# Calculated formation energy and volume per atom for crystals of four elements

This memo covers 13 crystals of four elements. For each one the table gives the formation energy and volume per atom, calculated with optB88-vdW in CP2K.

| crystal | formation energy (eV/atom) | volume per atom (Å³) |
|---|---|---|
| Nb4TeSe4S3 (P3m1) | -0.949 | 22.6 |
| Hf3Ti2MoN6 (C2/m) | -1.823 | 10.7 |
| Ta3Nb2Si2C3 (Imm2) | -0.164 | 13.6 |
| TiVCN (R3m) | -1.232 | 9.4 |
| AlGa4Sb3As2 (Imm2) | -0.252 | 27.8 |
| Ge3SnSe2S2 (Pm) | -0.429 | 24.8 |
| Al5AgWMo (P4/mmm) | -0.052 | 15.7 |
| Y6AlGaC2 (Fm-3m) | -0.553 | 23.0 |
| Cs2InAgBr6 (Fm-3m) | -1.498 | 34.5 |
| Al3Ga2InSb6 (P3m1) | -0.193 | 31.4 |
| ZnSi4PbN2 (P-6m2) | 0.209 | 16.9 |
| AlGa4SbAs4 (Cm) | -0.340 | 25.2 |
| HfPt2TeSe5 (Cm) | -0.644 | 24.8 |

I find the highest formation energy for ZnSi4PbN2, 0.209 eV/atom, and the lowest formation energy for Hf3Ti2MoN6, -1.823 eV/atom. Within this table, the volume per atom does not follow the formation energy in either direction. Crystals that contain aluminium (5 of them) average -0.278 eV/atom in formation energy, while the remaining ones average -0.816 eV/atom.